Computed values for crystals that contain hafnium: mean nearest-neighbour distance and effective hole mass

Calculations with PBE in Quantum ESPRESSO 7.5 give the mean nearest-neighbour distance and effective hole mass of the 6 crystals that contain hafnium listed in the table below. Unlike the other columns, the mean atomic mass is not calculated but follows from the formula alone.

| crystal | mean nearest-neighbour distance (Å) | hole mass (mₑ) | mean atomic mass (u) |
|---|---|---|---|
| Zr3HfS8 (P1) | 2.544 | 0.48 | 59 |
| Zr3Hf2O10 (R-3m) | 2.206 | 0.72 | 53 |
| Zr2HfO6 (P-3m1) | 2.205 | 0.72 | 51 |
| HfTiPb2O6 (P4/mmm) | 2.158 | 0.46 | 74 |
| CaSc2HfO6 (P4/mmm) | 2.135 | 1.02 | 40 |
| HfSi2GeO8 (Cm) | 1.819 | 4.11 | 36 |

The largest effective hole mass in the table belongs to HfSi2GeO8 (4.11 mₑ), the smallest to HfTiPb2O6 (0.46 mₑ). On the whole, the effective hole mass is smaller where the mean atomic mass is higher. This is a tendency, not a strict law. Taking the 3 crystals that contain zirconium on their own, we find a mean effective hole mass of 0.64 mₑ. For the remaining crystals the mean is 1.86 mₑ.